### Crystals of space group P4/mmm that contain nickel compared by net spin moment per atom and formation energy

The following table gives calculated values of net spin moment per atom and formation energy for 11 crystals of space group P4/mmm that contain nickel. All values were obtained with PBEsol in VASP.

```
crystal    net moment per atom (μB)  formation energy (eV/atom)
Mn4Co3Ni                      2.073                        0.03
Fe7Co4Ni3                     1.981                        0.03
FeCoNi2                       1.384                       -0.05
Sm2NiSnO6                     1.056                       -2.17
FeNi6Pd                       0.831                       -0.02
GaCo2NiN                      0.301                       -0.25
Ni6PtSn                       0.233                       -0.14
NbCo2Ni                       0.183                       -0.25
Ni8PC                         0.177                        0.33
Ni8AsC                        0.170                        0.60
CoNiPt6                       0.000                       -0.06
```

Comparing the formation energy with the net spin moment per atom across the table reveals no consistent pattern.